The density and band gap of crystals that contain scandium

For 6 crystals that contain scandium, the density and band gap were calculated with PBEsol using VASP, and the results are gathered in the following table. Whereas the other quantities were calculated, the mean atomic mass is obtained directly from the formula of each crystal.

| crystal | structure | density (g/cm³) | mean atomic mass (u) | band gap (eV) |
|---|---|---|---|---|
| LuScAl2O6 | R3 | 6.2 | 37.0 | 4.8 |
| ScGa2N3 | Immm | 6.2 | 37.7 | 1.6 |
| YSc2Al3N6 | P3m1 | 4.6 | 28.7 | 0.2 |
| Sc2Nb2CuAu | Cm | 8.4 | 89.4 | 0.0 |
| ScNi3 | Cu3Au type | 7.5 | 55.3 | 0.0 |
| Sc2NiPd | Heusler | 6.4 | 63.8 | 0.0 |

Broadly speaking, the band gap falls as the mean atomic mass rises in this set, so that crystals with a higher mean atomic mass mostly show a smaller band gap. The comparison between LuScAl2O6 and YSc2Al3N6 does not fit this picture. The mean atomic mass of LuScAl2O6 is 37.0 u, higher than the 28.7 u of YSc2Al3N6, but the band gap of LuScAl2O6 is larger, at 4.8 eV compared with 0.2 eV.